Mean nearest-neighbour distance and density of crystals that contain lutetium

This table holds calculated mean nearest-neighbour distance and density for 17 crystals that contain lutetium. The method was PBEsol, and the program was VASP 6.6.1. The mean atomic mass is not a calculated result but follows from the formula.

```
crystal	structure	mean nearest-neighbour distance (Å)	mean atomic mass (u)	density (g/cm³)
LuAu4	I4/m	2.9260	192.6	17.75
Lu2Pt2BiSb	R3m	2.7850	178.5	12.91
LuYZr2Hf4	Pmm2	3.1246	145.0	10.38
LuInAg2	Heusler	2.9406	126.4	10.72
Lu6ZnInC2	P4/mmm	2.5446	125.4	10.01
Lu2Pd2Si	P4/mbm	2.7083	118.2	10.36
NaLuRhSb	F-43m	2.8905	105.7	9.43
LuCuIN	P3m1	2.1568	94.9	8.15
CsLuScAsC	P4mm	2.6080	88.0	4.83
LuYMgGe2	Cmmm	2.7197	86.7	6.83
CsLuCl4	P4_2/nmc	2.6104	74.9	3.16
Lu2Co3Ru3B4	Cmmm	2.2261	72.8	10.43
LuTaO4	Pmn2_1	1.9295	70.0	5.59
LuMg6Hf	P-6m2	3.1248	62.4	4.65
LuScTa2O8	C2	1.9537	59.2	8.67
LuNi2B2C	I4/mmm	1.8339	54.3	8.78
LuScP2O8	I-4m2	1.6569	34.2	5.17
```

- LuMg6Hf has the largest mean nearest-neighbour distance in the table, 3.1248 Å. The smallest belongs to LuScP2O8, with 1.6569 Å.
- Mean atomic mass and mean nearest-neighbour distance tend to rise together in this table.
- The tendency fails for Lu6ZnInC2 and LuMg6Hf: mean atomic mass 125.4 u against 62.4 u, mean nearest-neighbour distance 2.5446 Å against 3.1248 Å. The crystal with the higher mean atomic mass, Lu6ZnInC2, has the smaller mean nearest-neighbour distance.